Calculated maximum atomic spin moment, change in volume per atom and density of states near the Fermi level of point defects in crystals that contain cobalt

For each of 14 point defects in crystals that contain cobalt, the maximum atomic spin moment, change in volume per atom and density of states near the Fermi level were calculated using LDA as implemented in VASP 6.6.1, and the results are collected in the following table.

```
crystal,crystal structure,defect,max. spin moment of an atom (μB),change in volume (%),DOS within 0.4 eV of the Fermi level (states/eV per atom)
Fe3Co,R-3m,12.5% Zn,2.18,0.38,1.08
Co3Ni3Pt2,P-4m2,"8.33% Cu, +0.8% biaxial strain in the (001) plane",1.63,0.10,1.31
CoPdO2,R-3m,25% Fe,0.86,0.42,0.46
TiFeCoRe,P4mm,25% Hf,0.30,2.07,1.38
Fe2CoNiB4,Pm,25% Al,0.61,16.04,0.67
Fe7Co,Im-3m,"Cu-doped, cell of 32 atoms",2.19,0.20,1.08
Co2Pd,CdI2 type,"Ni-doped, cell of 27 atoms",1.68,-0.03,1.07
Fe2CoNi,P4/mmm,12.5% Li,2.52,-0.10,1.18
Fe3CoB2,Fmm2,"16.7% Mn, +1.6% biaxial strain in the (010) plane",1.63,0.36,1.00
HfMnCoNi,F-43m,12.5% Fe,2.93,-0.08,0.93
Al6Co,R-3m,"Ga-doped, cell of 28 atoms",0.37,-0.07,0.50
Al8Co3Ir5,Amm2,10% Pd,0.03,0.27,0.33
MnCo2Si,Heusler,12.5% Fe,2.73,-0.34,0.58
In2CoNi,P4/mmm,25% Al,0.00,4.21,0.65
```

As a rule, though not in every case, the change in volume per atom is smaller for crystals whose maximum atomic spin moment is larger. Fe3Co with 12.5% Zn and Ga-doped Al6Co depart from this trend: Fe3Co with 12.5% Zn has the larger maximum atomic spin moment (2.18 μB against 0.37 μB), yet its change in volume per atom is larger (0.38 % against -0.07 %). The values of maximum atomic spin moment span the interval between 0.00 μB, for In2CoNi with 25% Al, and 2.93 μB, for HfMnCoNi with 12.5% Fe.